**Maximum shift of a host atom and maximum gap near the Fermi level across point defects in crystals that contain tin, calculated values**

The table below lists the maximum shift of a host atom and maximum gap near the Fermi level of 14 point defects in crystals that contain tin, which I calculated with PBE in the unnamed plane-wave code.

```
crystal	crystal structure	defect	max. shift of a host atom (Å)	max. gap near the Fermi level (eV)
TiSn3SeS7	–	Sn vacancy (next to 5 S and 1 Se), sheet, cell of 35 atoms	1.2	0.4
Na2CoSnO4	C2/m	Sn vacancy, cell of 31 atoms	0.3	0.4
SnPbTe2	C2/m	Pb vacancy, cell of 31 atoms	0.2	0.5
Si7SnC8	Pm	Si interstitial, cell of 33 atoms	0.7	0.5
Si4SnC5	I-4m2	Si-on-C antisite (site 3 of 3), cell of 50 atoms	0.3	0.6
Zn2GeSnO6	R3	Ge-on-Zn antisite (site 1 of 2), cell of 40 atoms	0.2	0.7
SiGe2Sn3N8	Pm	Sn-on-Ge antisite (site 2 of 2), cell of 28 atoms	0.2	0.8
GeSnO4	P2_1/c	Sn vacancy, cell of 35 atoms	0.3	0.8
Sn3PbO8	Cmmm	O vacancy (site 3 of 3), cell of 23 atoms	0.7	1.0
SnO2	P4_2/nmc	O vacancy, cell of 23 atoms	0.2	1.1
ZnCdGeSnO6	R3	Sn interstitial, cell of 41 atoms	2.9	1.1
SnS2	Fd-3m	S-on-Sn antisite, cell of 48 atoms	0.1	1.2
CsTlSnF6	P3m1	O interstitial, cell of 28 atoms	1.3	1.7
SnSiO4	P-42_1m	Sn-on-Si antisite, cell of 24 atoms	0.2	2.0
```

Knowing the maximum shift of a host atom of a crystal in this set tells me little about its maximum gap near the Fermi level.